The band gap and net spin moment per atom of crystals that contain fluorine from calculations

We use GPAW with WC to calculate the band gap and net spin moment per atom of 8 crystals that contain fluorine. The table shows the results. For the geometry, we rely on a prior relaxation with PBEsol. The mean atomic mass does not come from the calculations. It follows directly from the chemical formula.

```
crystal                    band gap (eV)  mean atomic mass (u)  net moment per atom (μB)
Cs3CeF6 (Fm-3m)                    0.000                 65.28                       0.1
Cs2NaFeF6 (Fm-3m)                  1.561                 45.86                       0.5
Cs2NaMnF6 (Fm-3m)                  0.000                 45.77                       0.4
RbMnF3 (cubic perovskite)          2.512                 39.48                       0.0
NaCoF3 (Cmcm)                      0.000                 27.78                       0.6
NaNiF3 (Cmcm)                      1.401                 27.74                       0.4
NaFeF3 (Cmcm)                      0.000                 27.17                       0.8
MgFeF4 (Cmmm)                      0.000                 26.02                       0.7
```

Of all the crystals here, NaFeF3 shows the largest net spin moment per atom, at 0.8 μB, while RbMnF3 shows the smallest net spin moment per atom, at 0.0 μB. Most crystals follow one pattern here: the larger the net spin moment per atom, the lower the mean atomic mass. The trend breaks for Cs2NaFeF6 and RbMnF3. Although the net spin moment per atom of Cs2NaFeF6 is larger (0.5 μB, compared with 0.0 μB for RbMnF3), the mean atomic mass of Cs2NaFeF6 is higher (45.86 u, compared with 39.48 u). The mean net spin moment per atom is 0.7 μB for the 3 crystals that contain iron, compared with 0.3 μB for the rest of the table.